The entries of the following table give the band gap and volume per atom of 19 crystals that contain titanium, as computed with LDA+U in SIESTA.

```
crystal                    band gap (eV)  volume per atom (Å³)
Ti2SnPb3O9 (Cmmm)                  2.616                  12.5
TiGeSn2O8 (Cmm2)                   1.880                  11.0
Li8TiSnO8 (Amm2)                   3.405                  10.0
Hf2TiPb3O9 (Pm)                    2.433                  13.2
Sr2TiO4 (I4/mmm)                   2.348                  13.2
BaSrHfTiO6 (I-4)                   2.778                  12.8
TiNiBr2O2 (Pmm2)                   0.701                  17.0
LiTiSnSbO6 (R3)                    1.780                  11.5
HfTiGe2O6 (Amm2)                   2.457                  12.6
TiGeO4 (P-3m1)                     2.848                  22.7
ZrTiPb2O6 (Pmm2)                   2.377                  13.2
Ti2CO2 (I-4m2)                     0.820                  12.1
TiSn2Pb3O9 (Pm)                    1.520                  13.2
Sr2TiSnO6 (P4/mmm)                 2.802                  12.5
HfTiSn2O6 (Amm2)                   1.976                  13.0
Zr2TiSnO8 (I-4m2)                  3.349                  12.5
PbTiO3 (cubic perovskite)          1.934                  11.9
TiO2 (rutile)                      2.108                  10.3
BaSrTi2O6 (P4/mmm)                 2.058                  12.1
```

Within this set, the band gap of a crystal gives little indication of its volume per atom. The band gap is nearly identical for TiGeO4 and Sr2TiSnO6, at 2.848 eV and 2.802 eV, but their volume per atom differs markedly, being 22.7 Å³ and 12.5 Å³ respectively. Among all entries, the largest band gap is found for Li8TiSnO8 and the smallest band gap for TiNiBr2O2, with values of 3.405 eV and 0.701 eV respectively. It should be kept in mind that such calculations say nothing about whether each of these crystals can be made. Some are known only on paper.